# Results for crystals that contain palladium: volume per atom and density of states near the Fermi level

We calculated the volume per atom and density of states near the Fermi level of 10 crystals that contain palladium with r2SCAN, using GPAW. The results are collected in the table.

\begin{tabular}{lrr}
\hline
crystal & volume per atom (Å³) & DOS within 0.2 eV of the Fermi level (states/eV per atom) \\
\hline
NiPdSiGe (Pm) & 14.1 & 0.3 \\
PdO (zinc blende) & 14.2 & 1.6 \\
GaPd2 (P-62m) & 14.7 & 0.4 \\
PdPt (R-3m) & 15.2 & 1.8 \\
Li2InPd (F-43m) & 16.1 & 0.4 \\
MgPd (R-3m) & 16.4 & 0.3 \\
ScPd (CsCl type) & 17.9 & 0.6 \\
InPd (WC type) & 18.3 & 0.4 \\
SrGa3Pd (Cmcm) & 20.2 & 0.3 \\
PdSb (NiAs type) & 20.7 & 0.4 \\
\hline
\end{tabular}

The largest volume per atom in the table was found for PdSb, at 20.7 Å³. The smallest volume per atom was that of NiPdSiGe, at 14.1 Å³. No clear trend linked the density of states near the Fermi level to the volume per atom in this set of crystals.